# Calculated band gap, bulk modulus, Debye temperature and Poisson's ratio for crystals of space group C2/m

Each row gives band gap, bulk modulus, Debye temperature and Poisson's ratio for one of 7 crystals of space group C2/m. The numbers were calculated with LDA, using CP2K.

\begin{tabular}{lrrrr}
\hline
crystal & band gap (eV) & bulk modulus (GPa) & elastic Debye temperature (K) & Poisson's ratio \\
\hline
GeSn2Te4 & 0.00 & 40.2 & 168.7 & 0.324 \\
Ca6Ge2SO & 0.52 & 53.2 & 321.6 & 0.307 \\
SnPb2TeS2 & 0.00 & 57.1 & 228.7 & 0.263 \\
Sn7TeSe6 & 0.00 & 57.3 & 250.3 & 0.260 \\
Ca5SeS4 & 1.97 & 64.3 & 447.5 & 0.220 \\
Si3Sn & 0.24 & 80.4 & 438.9 & 0.230 \\
Si & 0.16 & 88.1 & 599.4 & 0.236 \\
\hline
\end{tabular}

- Where the band gap is larger, the Debye temperature is usually higher too.
- Compare Ca6Ge2SO (band gap 0.52 eV, Debye temperature 321.6 K) with Si (band gap 0.16 eV, Debye temperature 599.4 K). Here the crystal with the larger band gap has the lower Debye temperature.
- The 4 crystals that contain tin have a mean band gap of 0.06 eV. The others average 0.88 eV.